# Table of minimum direct gaps for crystals that contain phosphorus

The table lists the minimum direct gaps of 14 crystals that contain phosphorus, calculated with G0W0@PBE in VASP. The structures had been relaxed with PBEsol before these calculations. The mean atomic mass is taken from the formulas. It is not an output of the calculations.

```
crystal	minimum direct gap (eV)	mean atomic mass (u)
B4PN3 (Cm)	3.10	14.5
MgSiP2 (I-42d)	1.94	28.6
B2AsP (P3m1)	3.23	31.9
Al5AsP4 (I-4)	2.69	33.4
Al4As3P (P3m1)	2.59	45.5
CsInP2S6 (Imm2)	3.02	50.2
Al3Ga2As3P2 (Imm2)	2.11	50.7
LaAlP2 (P3m1)	1.48	57.0
Sr3PCl3 (Pm-3m)	2.86	57.2
AlGa2In3P6 (P31m)	1.74	58.1
AlGa2SbP2 (Cm)	1.49	58.4
Ga3As2P (P6_3mc)	1.48	65.0
Ga2InAsP2 (I-4m2)	1.50	65.2
GaInAsP (Pmm2)	0.98	72.6
```

The largest minimum direct gap in the table belongs to B2AsP (3.23 eV), the smallest minimum direct gap to GaInAsP (0.98 eV). Crystals with a larger minimum direct gap tend to have a lower mean atomic mass. Compared with MgSiP2, CsInP2S6 has a larger minimum direct gap (3.02 eV versus 1.94 eV) and yet a higher mean atomic mass (50.2 u versus 28.6 u). Grouping the crystals by whether they contain gallium gives a mean minimum direct gap of 1.55 eV for the 6 that do and 2.61 eV for the others.